**Calculated minimum direct gaps of crystals that contain lead**

For 11 crystals that contain lead I calculated the minimum direct gaps with LDA, running the calculations in GPAW. The table lists the results. The structures used here had already been relaxed with rVV10. Note on the mean atomic mass: it is derived from the formula, not from the calculations.

| crystal | structure | mean atomic mass (u) | minimum direct gap (eV) |
|---|---|---|---|
| PbH9C3I | P2_1/m | 27.09 | 2.8 |
| PbBr2 | R-3m | 122.34 | 2.2 |
| TiSnPb2O6 | P4mm | 67.70 | 2.2 |
| PbBr2 | P6_3mc | 122.34 | 2.2 |
| PbO | P4/nmm | 111.60 | 2.0 |
| SnPb3O4 | I4mm | 100.54 | 1.7 |
| ScPbAsI2 | P-6m2 | 116.18 | 0.9 |
| CdPbTe2 | P6_3mc | 143.70 | 0.9 |
| LuPbAsI2 | P-6m2 | 142.18 | 0.8 |
| YPbAsI2 | P-6m2 | 124.97 | 0.7 |
| Sn2Pb6Te3Se5 | Pm | 141.14 | 0.2 |

The mean atomic mass and the minimum direct gap tend to run against each other: where the mean atomic mass is higher, the minimum direct gap is mostly smaller. Against this tendency, the minimum direct gap of PbBr2 (R-3m) (2.2 eV) is larger than that of SnPb3O4 (1.7 eV), although PbBr2 (R-3m) has a higher mean atomic mass (122.34 u against 100.54 u). CdPbTe2 and YPbAsI2 also go against the tendency. CdPbTe2 has the higher mean atomic mass (143.70 u against 124.97 u), yet its minimum direct gap of 0.9 eV is larger than that of YPbAsI2, which is 0.7 eV.